The formation energy, band gap and effective hole mass of 10 crystals that contain oxygen are listed below. They were computed with the unnamed plane-wave code, using r2SCAN+rVV10.

| crystal | formation energy (eV/atom) | band gap (eV) | hole mass (mₑ) |
|---|---|---|---|
| MgGe4SnO6 (Pmm2) | -1.412 | 0.6 | 0.8 |
| Ba4Zr5SnO15 (Cmmm) | -3.441 | 3.5 | 0.9 |
| CaHfAl2O6 (R32) | -3.414 | 4.6 | 1.0 |
| Si3GeO8 (P3m1) | -2.651 | 5.4 | 1.8 |
| Si3SnO8 (P3m1) | -2.525 | 3.9 | 2.2 |
| Ge4TeSeSO (Pm) | -0.330 | 0.6 | 0.4 |
| MgZnCd2S2O2 (Amm2) | -1.377 | 1.6 | 0.5 |
| La4TeSO4 (Cmmm) | -3.375 | 2.8 | 0.7 |
| Cs2Pb2O3 (R-3m) | -1.421 | 1.5 | 0.3 |
| PbO (P6_3mc) | -1.192 | 1.8 | 1.3 |

At the top of the range in formation energy stands Ge4TeSeSO, with -0.330 eV/atom. At the bottom stands Ba4Zr5SnO15, with -3.441 eV/atom. In most cases, a higher formation energy goes with a smaller band gap. Si3GeO8 and Ba4Zr5SnO15 go against this tendency. The formation energy of Si3GeO8 is higher, -2.651 eV/atom against -3.441 eV/atom. Yet its band gap is larger, 5.4 eV against 3.5 eV.